Crystals of space group I4/mmm and their calculated maximum zone-centre phonon frequency without LO shift and basal-plane Drude plasma energy

Calculations with PBE in GPAW supply the maximum zone-centre phonon frequency without LO shift and basal-plane Drude plasma energy of 12 crystals of space group I4/mmm, and these values make up the table below.

| crystal | max. phonon at Γ, no LO shift (cm⁻¹) | basal-plane Drude plasma energy (eV) |
|---|---|---|
| NbMo2 | 255 | 7.4 |
| TaMo2 | 268 | 7.1 |
| TaW2 | 205 | 6.7 |
| Pt2Si | 324 | 5.9 |
| LaC2 | 1651 | 5.2 |
| SrAl4 | 363 | 5.0 |
| TiTaAl2 | 315 | 4.8 |
| TiGa3 | 259 | 4.7 |
| YAg2 | 164 | 4.6 |
| TaNi2 | 249 | 4.3 |
| MoSi2 | 424 | 2.1 |
| TaAl3 | 349 | 1.9 |

Of the crystals in the table, NbMo2 has the highest basal-plane Drude plasma energy, at 7.4 eV, and TaAl3 the lowest, at 1.9 eV. No clear tendency links the basal-plane Drude plasma energy with the maximum zone-centre phonon frequency without LO shift in this set of crystals.